# Survey of energy above the bulk and layer spacing across sheets that contain hydrogen

For each of 9 sheets that contain hydrogen, the energy above the bulk and layer spacing given in the table were obtained from MACE-MPA-0+D3(BJ) calculations carried out with MACE 0.3.16.

```json
[
  {"crystal": "AlHO2", "form": "2 layers", "energy above the bulk (J/m²)": 1.1, "layer spacing (Å)": 5.99},
  {"crystal": "ZnCdH4O4", "form": "2 layers", "energy above the bulk (J/m²)": 0.4, "layer spacing (Å)": 4.59},
  {"crystal": "CdH2O2", "form": "4 layers", "energy above the bulk (J/m²)": 0.5, "layer spacing (Å)": 4.66},
  {"crystal": "Li3AuH4O4", "form": "2 layers", "energy above the bulk (J/m²)": 1.1, "layer spacing (Å)": 5.38},
  {"crystal": "MgZnH4O4", "form": "2 layers", "energy above the bulk (J/m²)": 0.4, "layer spacing (Å)": 4.62},
  {"crystal": "As3H5O10", "form": "2 layers", "energy above the bulk (J/m²)": 0.6, "layer spacing (Å)": 5.46},
  {"crystal": "MgH2O2", "form": "3 layers", "energy above the bulk (J/m²)": 0.5, "layer spacing (Å)": 4.68},
  {"crystal": "CaH2O2", "form": "4 layers", "energy above the bulk (J/m²)": 0.4, "layer spacing (Å)": 4.80},
  {"crystal": "SrH4O3", "form": "2 layers", "energy above the bulk (J/m²)": 1.2, "layer spacing (Å)": 5.87}
]
```

Among the crystals in the table, AlHO2 has the largest layer spacing, at 5.99 Å, and ZnCdH4O4 has the smallest layer spacing, at 4.59 Å. A positive relation between energy above the bulk and layer spacing is apparent. Crystals whose energy above the bulk is higher generally have a larger layer spacing, though not in every case. One departure from the trend concerns CdH2O2 and CaH2O2. With 0.5 J/m² against 0.4 J/m², CdH2O2 has the higher energy above the bulk, but its layer spacing (4.66 Å) is smaller than that of CaH2O2 (4.80 Å).